Change in volume per atom and distance to the site's neighbours in a set of point defects in crystals that contain silicon

Below are the change in volume per atom and distance to the site's neighbours of 11 point defects in crystals that contain silicon. They were calculated with PBEsol. The program was VASP.

| crystal | crystal structure | defect | change in volume (%) | mean distance to neighbours (Å) |
|---|---|---|---|---|
| TiNbSi4 | C2/m | 16.7% W | −0.35 | 2.663 |
| TiVSi4 | P2_1/m | 12.5% Zn | 0.70 | 2.701 |
| ZrSiC2 | P6_3mc | Al-doped, cell of 32 atoms | 0.90 | 2.060 |
| Si3Ge2SnN8 | Pm | Ga-doped, cell of 28 atoms | 0.93 | 1.894 |
| Ti3NbSi4 | Pmmm | 16.7% Hf, +1% biaxial strain in the (001) plane | 1.06 | 2.826 |
| Si | I4_1/amd | 2.08% In | 1.69 | 2.762 |
| CoNiSi4 | P4/mmm | 12.5% Ge | 2.13 | 2.558 |
| Ti4Ni4Si3Ge | Pm | 12.5% Ag | 2.48 | 2.694 |
| TiTaSi4 | P2_1/m | 6.25% Bi | 4.63 | 2.780 |
| SiGe3O8 | C2/m | 11.1% Bi | 4.84 | 2.141 |
| Ni2SiO4 | spinel | Bi-doped, cell of 28 atoms | 7.31 | 2.124 |

Knowing the change in volume per atom of a crystal here says little about its distance to the site's neighbours. Consider the 3 crystals that contain nickel. Their change in volume per atom has a mean of 3.97 %. The other crystals have a mean change in volume per atom of 1.80 %.